## Calculated density, Young's modulus, bulk modulus and longitudinal speed of sound for crystals that contain arsenic

Here we compare density, Young's modulus, bulk modulus and longitudinal speed of sound for 8 crystals that contain arsenic. The values come from calculations with GFN1-xTB, run in tblite 0.8.0.

| crystal | structure | density (g/cm³) | Young's modulus (GPa) | bulk modulus (GPa) | longitudinal speed of sound (km/s) |
|---|---|---|---|---|---|
| Ga5As2P3 | R3m | 4.26 | 89.6 | 63.86 | 5.1 |
| Al4GaAs4P | R3m | 3.84 | 78.8 | 65.41 | 5.3 |
| GaIn4AsP4 | R3m | 4.68 | 64.7 | 65.76 | 4.6 |
| Al2AsP | Pmn2_1 | 3.09 | 86.3 | 68.78 | 6.0 |
| Al2AsP | Pm | 3.10 | 85.9 | 68.87 | 6.0 |
| Al6SbAsP4 | C222 | 3.04 | 78.4 | 69.07 | 6.0 |
| Al2GaBAs4 | P-42m | 4.55 | 91.5 | 78.13 | 5.2 |
| Al4AsP3 | Pm-3m | 3.38 | 107.8 | 89.62 | 6.6 |

There is a tendency here. Crystals with a higher density mostly show a lower longitudinal speed of sound. Take Al4AsP3 and Al2AsP (Pmn2_1). Al4AsP3 has the higher density, 3.38 g/cm³ against 3.09 g/cm³. But its longitudinal speed of sound is higher, 6.6 km/s against 6.0 km/s.